### A table of distance to the site's neighbours and change in volume per atom for point defects in crystals that contain germanium

The following table gives 14 point defects in crystals that contain germanium together with their distance to the site's neighbours and change in volume per atom, as obtained from SevenNet-0 calculations run in SevenNet.

```
crystal	crystal structure	defect	mean distance to neighbours (Å)	change in volume (%)
Zr2SiGe	P2_1/m	12.5% Nb	2.7971	-1.6
GeSn4	C2/m	As-doped, cell of 30 atoms	2.7540	-0.7
Si3Ge3Sn2	P3m1	8.33% Al	2.6017	0.6
Si4GeSn	P3m1	4.17% P	2.4887	-0.1
SiGe2	Pm	As-doped, cell of 24 atoms	2.4595	0.1
Si2Ge	C2/m	12.5% Ga	2.4333	0.2
Si5GeN8	R-3m	Ce-doped, cell of 56 atoms	2.1285	3.6
GeSn3O8	C2/m	Sb-doped, cell of 48 atoms	2.0333	0.4
Si2Ge3Sn	I-4m2	3.7% C	1.9987	-2.4
Si2Ge2SnC	P3m1	16.7% Ga	1.9707	-1.4
GeO2	Pbcn	N-doped, cell of 24 atoms	1.9578	1.0
SiGe5N8	Pm	Ga-doped, cell of 28 atoms	1.9096	1.1
SiGeO4	Cmmm	6.25% N, +2% biaxial strain in the (001) plane	1.8896	0.5
Si7Ge2SnC6	Pm	7.14% Fe	1.8336	-1.8
```

If you compare the change in volume per atom with the distance to the site's neighbours crystal by crystal, no clear trend appears.